The table lists the minimum direct gaps of 14 crystals that contain aluminium, calculated with HSE06@PBE in GPAW. Structural relaxation had been carried out with r2SCAN before the present calculations. The column of mean atomic mass is determined by the formula, not by the calculations.

| crystal | minimum direct gap (eV) | mean atomic mass (u) |
|---|---|---|
| Al5In2As6P (Cm) | 1.9 | 60.36 |
| AlIn2P3 (Imm2) | 2.1 | 58.26 |
| HfAl2PbO6 (R32) | 4.6 | 53.56 |
| Al6GaAs6P (Cm) | 2.3 | 50.87 |
| Al5GaSb2P4 (Cm) | 1.3 | 47.67 |
| Al2InP3 (Pmm2) | 2.2 | 43.62 |
| SrHfAl2O6 (P4/mmm) | 4.7 | 41.61 |
| Y3AlO6 (R-3) | 6.3 | 38.97 |
| AlGaS3 (C2/m) | 2.6 | 38.58 |
| Y3Al2BN6 (P3m1) | 3.0 | 34.63 |
| Al2Ga2SnO8 (C2/m) | 4.8 | 33.85 |
| NbAlO4 (P2_1/c) | 4.2 | 30.65 |
| Al5InN6 (P4/mmm) | 4.9 | 27.81 |
| AlN (zinc blende) | 5.6 | 20.49 |

- Of the crystals in the table, Y3AlO6 has the largest minimum direct gap (6.3 eV) and Al5GaSb2P4 the smallest minimum direct gap (1.3 eV).
- Where the mean atomic mass is higher, the minimum direct gap is usually smaller.
- The trend does not hold for Y3AlO6 and NbAlO4. Although the mean atomic mass of Y3AlO6 is higher (38.97 u compared with 30.65 u), its minimum direct gap is larger, at 6.3 eV against 4.2 eV.
- Y3AlO6 and AlGaS3 are close in mean atomic mass (38.97 u versus 38.58 u) but differ clearly in minimum direct gap (6.3 eV versus 2.6 eV).
- The 5 crystals that contain phosphorus have a mean minimum direct gap of 2.0 eV, compared with 4.5 eV for the others.